## Calculated ionisation energy and minimum direct gap of films that contain cadmium

Below are calculated values of ionisation energy and minimum direct gap for 15 films that contain cadmium. All calculations used PBE+D3(BJ) in GPAW 26.7.0. The geometries used here come from an earlier relaxation with PBE.

\begin{tabular}{lrrrr}
\hline
crystal & crystal structure & film & ionisation energy (eV) & minimum direct gap (eV) \\
\hline
BaCdSbF(100) & P4/nmm & 4.6 Å & 3.696 & 0.723 \\
Li4CdP2(11-20) & R-3m & 6.6 Å & 4.196 & 1.053 \\
CaCd2As2(11-20) & P-3m1 & 8.9 Å & 4.257 & 0.386 \\
CdSnTe3(11-20) & R3m & 8.8 Å & 4.797 & 0.913 \\
In4CdAs4S(11-20) & R3m & 8.7 Å & 5.053 & 0.879 \\
Cd2AsCl(11-20) & P3m1 & 9.0 Å & 5.117 & 0.788 \\
MgCd2Te3(11-20) & P3m1 & 7.0 Å & 5.408 & 1.798 \\
CdTe(11-20) & wurtzite & 7.0 Å & 5.463 & 1.821 \\
CdSnP2(11-20) & R3m & 4.2 Å & 5.468 & 1.417 \\
Cd3TeSeS(11-20) & P3m1 & 6.6 Å & 5.587 & 1.546 \\
ZnCdTe2(11-20) & P3m1 & 4.5 Å & 5.623 & 2.378 \\
HgCdSe2(11-20) & P3m1 & 8.8 Å & 5.667 & 1.090 \\
ZnCdO2(11-20) & R3m & 5.1 Å & 5.684 & 1.104 \\
Cd3SeS2(11-20) & P3m1 & 8.5 Å & 5.909 & 1.530 \\
CdS(110) & zinc blende & 8.4 Å & 6.020 & 1.643 \\
\hline
\end{tabular}

The minimum direct gap ranges from 0.386 eV for CaCd2As2(11-20) to 2.378 eV for ZnCdTe2(11-20). As a rule, the minimum direct gap is larger for the crystals whose ionisation energy is higher. HgCdSe2(11-20) departs from the tendency relative to MgCd2Te3(11-20): a higher ionisation energy (5.667 eV against 5.408 eV) with a smaller minimum direct gap (1.090 eV against 1.798 eV). ZnCdO2(11-20) also runs against the tendency. Its ionisation energy is higher than that of CdTe(11-20) (5.684 eV against 5.463 eV), yet its minimum direct gap is smaller than that of CdTe(11-20) (1.104 eV against 1.821 eV). Averaged over the 3 crystals that contain arsenic, the minimum direct gap is 0.684 eV. Over the remaining crystals it is 1.418 eV.